A worked example: band gap, effective hole mass and effective electron mass in crystals that contain lithium

We calculated the band gap, effective hole mass and effective electron mass of 8 crystals that contain lithium with LDA, running the calculations in VASP. The table gathers the results. The geometry of each crystal comes from an earlier relaxation with PBE, a separate method. The mean atomic mass is listed for convenience. It is taken from the formula, not from the calculations.

| crystal | band gap (eV) | hole mass (mₑ) | electron mass (mₑ) | mean atomic mass (u) |
|---|---|---|---|---|
| LiInAg6O4 (R-3m) | 0.652 | 0.602 | 0.33 | 69.4 |
| Na5LiS6 (Amm2) | 0.569 | 0.972 | 0.35 | 26.2 |
| CaLi2Si2O6 (R-3) | 3.046 | 3.594 | 0.49 | 18.7 |
| Li2TaNbS6 (R3) | 0.771 | 0.711 | 0.51 | 48.0 |
| Li2TaNbO6 (R-3) | 2.702 | 1.792 | 0.60 | 38.4 |
| Li2TaSbO6 (R-3) | 2.808 | 2.165 | 0.64 | 41.3 |
| Li2TaAsO6 (R-3) | 2.546 | 2.496 | 0.68 | 36.6 |
| Li2TaPO6 (R-3) | 3.445 | 3.382 | 1.20 | 32.2 |

A crystal with a larger band gap will, more often than not, also have a larger effective electron mass. CaLi2Si2O6 and Li2TaAsO6 run against this tendency. CaLi2Si2O6 has the larger band gap of the two (3.046 eV and 2.546 eV), while its effective electron mass is smaller (0.49 mₑ and 0.68 mₑ).